## Crystals that contain zirconium compared by minimum direct gaps

Below are 7 crystals that contain zirconium with their minimum direct gaps. The values come from HSEsol calculations in VASP. The geometries used here come from relaxations with PBEsol. The mean atomic mass is fixed by the formula and is not an output of the calculations.

```
crystal            mean atomic mass (u)  minimum direct gap (eV)
ZrO2 (P3_121)                      41.1                     6.18
Zr2HfTiS8 (Amm2)                   55.4                     1.99
Zr2HfTiO8 (Amm2)                   44.7                     4.46
ZrO2 (P4_2/nmc)                    41.1                     5.76
Sr2ZrTiO6 (Amm2)                   41.0                     4.72
ZrO2 (P2_1/c)                      41.1                     5.22
Zr2HfTiSe8 (Amm2)                  86.7                     1.25
```

There is a general tendency for the mean atomic mass to decrease as the minimum direct gap increases. The tendency does not hold for ZrO2 (P3_121) and Sr2ZrTiO6. Although ZrO2 (P3_121) has the larger minimum direct gap of the two (6.18 eV, 4.72 eV), its mean atomic mass of 41.1 u is higher than the 41.0 u of Sr2ZrTiO6. The 3 crystals that contain hafnium have a mean minimum direct gap of 2.57 eV. The others average 5.47 eV. In the series Zr2HfTiO8 4.46 eV, Zr2HfTiS8 1.99 eV, Zr2HfTiSe8 1.25 eV, only one element changes, going down a group, and the minimum direct gap falls at each step. The minimum direct gap ranges from 1.25 eV for Zr2HfTiSe8 to 6.18 eV for ZrO2 (P3_121).